Calculated electron mean free path at 300 K and density of states near the Fermi level of crystals that contain nitrogen

Calculations with r2SCAN in the unnamed code give the electron mean free path at 300 K and density of states near the Fermi level of the 9 crystals that contain nitrogen listed in the table below. Unlike the other columns, the mean atomic mass is not calculated but follows from the formula alone.

```
crystal          electron mean free path at 300 K (nm)  mean atomic mass (u)  DOS within 0.2 eV of the Fermi level (states/eV per atom)
ZrTi3N4 (Pm-3m)                                   2.87                 36.36                                                       0.42
TiV2N (P4/nmm)                                    3.04                 40.94                                                       0.74
Ca3GeN (Pm-3m)                                    3.79                 41.37                                                       0.71
Ca3SnN (Pm-3m)                                    4.57                 50.59                                                       0.69
Nb4MoCN4 (P3m1)                                   5.33                 53.56                                                       0.23
HfTaVN3 (P-6)                                     4.47                 75.40                                                       0.32
Zr2W3N5 (P-6m2)                                   5.38                 80.40                                                       0.25
Hf4CN3 (I4/mmm)                                   7.69                 96.00                                                       0.25
HfN (NiAs type)                                   8.40                 96.25                                                       0.25
```

The highest density of states near the Fermi level in the table belongs to TiV2N (0.74 states/eV per atom), the lowest to Nb4MoCN4 (0.23 states/eV per atom). On the whole, the electron mean free path at 300 K is shorter where the density of states near the Fermi level is higher. This is a tendency, not a strict law.

Compare Ca3GeN with ZrTi3N4. The density of states near the Fermi level is 0.71 states/eV per atom for Ca3GeN and 0.42 states/eV per atom for ZrTi3N4, so that of Ca3GeN is higher. Even so, the electron mean free path at 300 K of Ca3GeN, 3.79 nm, is longer than that of ZrTi3N4, 2.87 nm. Taking the 3 crystals that contain hafnium on their own, we find a mean density of states near the Fermi level of 0.27 states/eV per atom. For the remaining crystals the mean is 0.51 states/eV per atom.